Each row of the table is one of 16 crystals that contain iron. The columns give the density and degree of spin polarisation near the Fermi level. All entries were obtained with PBEsol in VASP.

\begin{tabular}{lrrr}
\hline
crystal & structure & density (g/cm³) & degree of spin polarisation (\%) \\
\hline
MnFePt2 & I-4m2 & 15.268 & 56.0 \\
Fe3NiPtRu & P4mm & 11.755 & 27.8 \\
FeCo & P4/nmm & 8.825 & 25.1 \\
Fe3Ni4Pt & P4/mmm & 10.861 & 55.1 \\
Fe3Co2Pt & P4/mmm & 11.306 & 53.9 \\
Ti2MnAl2FePt2 & P-4m2 & 10.055 & 56.5 \\
ZnCrFeNi & P4mm & 7.938 & 5.7 \\
Fe2PtSi & F-43m & 11.291 & 46.5 \\
VFeB8 & P2/m & 4.376 & 23.1 \\
Fe2CuPd & P3m1 & 9.439 & 61.2 \\
CrInFeCu & P4mm & 8.457 & 30.1 \\
Fe5Co2 & C2/m & 8.572 & 14.9 \\
Sr2FeMoSe6 & Fm-3m & 5.609 & 3.6 \\
BaHfFeO4 & I4mm & 7.870 & 66.2 \\
Al3Fe5 & Cmmm & 6.716 & 32.8 \\
LaFeS3 & cubic perovskite & 5.283 & 70.7 \\
\hline
\end{tabular}

The density and the degree of spin polarisation near the Fermi level show no clear relation in this table. Split the table into the 6 crystals that contain platinum and the others. The mean density is 11.756 g/cm³ in the first group. It is 7.309 g/cm³ in the second.

A similar density does not imply a similar degree of spin polarisation near the Fermi level. ZnCrFeNi has 7.938 g/cm³ and BaHfFeO4 has 7.870 g/cm³. The degrees of spin polarisation near the Fermi level are 5.7 % and 66.2 %. MnFePt2 has the highest density of the table, 15.268 g/cm³. VFeB8 has the lowest, 4.376 g/cm³.

Whether all of these crystals can be made is not settled by calculations of this kind. Some are known only on paper.